For 9 crystals that contain tantalum, the longitudinal speed of sound and shear modulus were calculated with PBEsol. The calculations were run in Quantum ESPRESSO 7.5, and the results are collected in the table. The mean atomic mass is not a calculated result but follows from the formula.

| crystal | structure | longitudinal speed of sound (km/s) | mean atomic mass (u) | shear modulus (GPa) |
|---|---|---|---|---|
| TaCo2Ru | P4/mmm | 6.0 | 99.97 | 142.1 |
| Ti3TaC4 | Pm-3m | 8.6 | 46.57 | 205.5 |
| BaTaNO2 | P4mm | 5.6 | 72.86 | 96.2 |
| RbK2TaO8 | I-4 | 3.6 | 39.38 | 15.2 |
| Ta2S5 | Pmmn | 2.7 | 74.60 | 9.4 |
| ZrTi2TaN4 | P4mm | 7.8 | 52.99 | 168.7 |
| Hf3TaC4 | Pm-3m | 6.5 | 95.56 | 208.8 |
| Ta2AlRhO8 | Imm2 | 6.9 | 51.65 | 105.8 |
| Na2TaNbO6 | R3 | 6.1 | 41.58 | 66.9 |

For Hf3TaC4, a shear modulus of 208.8 GPa is calculated, which is the highest in the table. The lowest shear modulus is that of Ta2S5, 9.4 GPa. In general, the longitudinal speed of sound is higher where the shear modulus is higher. Hf3TaC4 and ZrTi2TaN4 go against this. Although the shear modulus of Hf3TaC4 (208.8 GPa) is higher than that of ZrTi2TaN4 (168.7 GPa), a lower longitudinal speed of sound is obtained for Hf3TaC4: 6.5 km/s against 7.8 km/s. Averaged over the 4 crystals that contain oxygen, the shear modulus is 71.0 GPa. For the remaining crystals, the average is 146.9 GPa.